### Calculated lattice parameter b and volume per atom for crystals of space group Pm that contain carbon

The following 7 crystals of space group Pm that contain carbon were calculated with PBE+D3(BJ) in CP2K. The table gives their lattice parameter b and volume per atom.

```
crystal     b (Å)  volume per atom (Å³)
Si5GeSnC5  3.1369                 12.38
Al3GaC2O2  3.2399                 11.71
AlGaCO     3.2622                 12.05
AlGa3C2O2  3.2680                 12.39
SiGe5SnC5  3.2706                 14.15
Si2Ge5C5   3.2990                 13.25
Si4GeSnC2  3.6109                 16.67
```

In general, a larger lattice parameter b goes with a larger volume per atom in this table. One exception is Al3GaC2O2 compared with Si5GeSnC5. Its lattice parameter b of 3.2399 Å exceeds the 3.1369 Å of Si5GeSnC5, while its volume per atom of 11.71 Å³ is smaller than the 12.38 Å³ of Si5GeSnC5. Across the table, Si4GeSnC2 is at the top end of the volume per atom range with 16.67 Å³, and Al3GaC2O2 is at the bottom end with 11.71 Å³.